**Results for crystals that contain silver: band gap, mean nearest-neighbour distance and effective electron mass**

For 8 crystals that contain silver, the band gap, mean nearest-neighbour distance and effective electron mass were calculated with PW91 using SIESTA 5.4.2. The results are given in the table below.

| crystal | structure | band gap (eV) | mean nearest-neighbour distance (Å) | electron mass (mₑ) |
|---|---|---|---|---|
| ScAgPt3O8 | R3m | 1.07 | 2.070 | 1.42 |
| Na4AgCl5 | Immm | 2.79 | 2.815 | 0.43 |
| KAgCl2 | P-3m1 | 2.75 | 2.918 | 0.39 |
| InAgPt3O8 | R3m | 0.53 | 2.077 | 0.52 |
| K4AgCl5 | Immm | 3.00 | 3.004 | 0.56 |
| Rb4AgCl5 | Immm | 2.88 | 3.097 | 0.56 |
| Li2Al3AgO6 | C2/m | 2.41 | 2.013 | 0.45 |
| CsAgCl2 | P-3m1 | 2.73 | 3.011 | 0.36 |

The data gave no indication that the effective electron mass and the mean nearest-neighbour distance were related. A mean effective electron mass of 0.46 mₑ was found for the 5 crystals that contain chlorine, against 0.80 mₑ for the others. Of the crystals in the table, ScAgPt3O8 had the largest effective electron mass (1.42 mₑ) and CsAgCl2 the smallest effective electron mass (0.36 mₑ).